## Table of mean nearest-neighbour distance and surface energy: films with (010) faces that contain nitrogen

This page collects calculated values of mean nearest-neighbour distance and surface energy for 12 films with (010) faces that contain nitrogen. All calculations were carried out in MACE 0.3.16 with MACE-MPA-0.

```json
[
  {"crystal": "Si2GeN4(010)", "crystal structure": "P2_1/m", "film": "6.0 Å", "mean nearest-neighbour distance (Å)": 1.6919, "surface energy (J/m²)": 2.20},
  {"crystal": "Mg2ZnSi3N6(010)", "crystal structure": "Cm", "film": "13.8 Å", "mean nearest-neighbour distance (Å)": 1.7810, "surface energy (J/m²)": 1.04},
  {"crystal": "Ge2N2O(010)", "crystal structure": "Cmc2_1", "film": "8.8 Å", "mean nearest-neighbour distance (Å)": 1.7850, "surface energy (J/m²)": 1.44},
  {"crystal": "Ti2N2O(010)", "crystal structure": "Cmc2_1", "film": "12.0 Å", "mean nearest-neighbour distance (Å)": 1.8488, "surface energy (J/m²)": 1.21},
  {"crystal": "Ga3InN4(010)", "crystal structure": "Cm", "film": "6.6 Å", "mean nearest-neighbour distance (Å)": 1.9246, "surface energy (J/m²)": 1.36},
  {"crystal": "GaInN2(010)", "crystal structure": "Pmc2_1", "film": "17.7 Å", "mean nearest-neighbour distance (Å)": 2.0092, "surface energy (J/m²)": 1.32},
  {"crystal": "Ti3NbCN3(010)", "crystal structure": "Cm", "film": "4.5 Å", "mean nearest-neighbour distance (Å)": 2.0577, "surface energy (J/m²)": 2.94},
  {"crystal": "Al3AsPN(010)", "crystal structure": "Imm2", "film": "7.4 Å", "mean nearest-neighbour distance (Å)": 2.1204, "surface energy (J/m²)": 0.66},
  {"crystal": "Zr2HfTiN2(010)", "crystal structure": "Amm2", "film": "7.6 Å", "mean nearest-neighbour distance (Å)": 2.1604, "surface energy (J/m²)": 2.03},
  {"crystal": "Hf4CN(010)", "crystal structure": "Cmmm", "film": "3.8 Å", "mean nearest-neighbour distance (Å)": 2.1898, "surface energy (J/m²)": 1.99},
  {"crystal": "Sc5InN6(010)", "crystal structure": "Cmmm", "film": "13.7 Å", "mean nearest-neighbour distance (Å)": 2.2043, "surface energy (J/m²)": 1.39},
  {"crystal": "Y2Sc3N5(010)", "crystal structure": "Immm", "film": "9.4 Å", "mean nearest-neighbour distance (Å)": 2.2240, "surface energy (J/m²)": 1.15}
]
```

- The surface energies range from 0.66 J/m² for Al3AsPN(010) to 2.94 J/m² for Ti3NbCN3(010).
- The mean nearest-neighbour distances and surface energies listed here do not follow each other in any evident way.
- Averaged over the 3 crystals that contain titanium, the surface energy is 2.06 J/m². The remaining crystals average 1.39 J/m².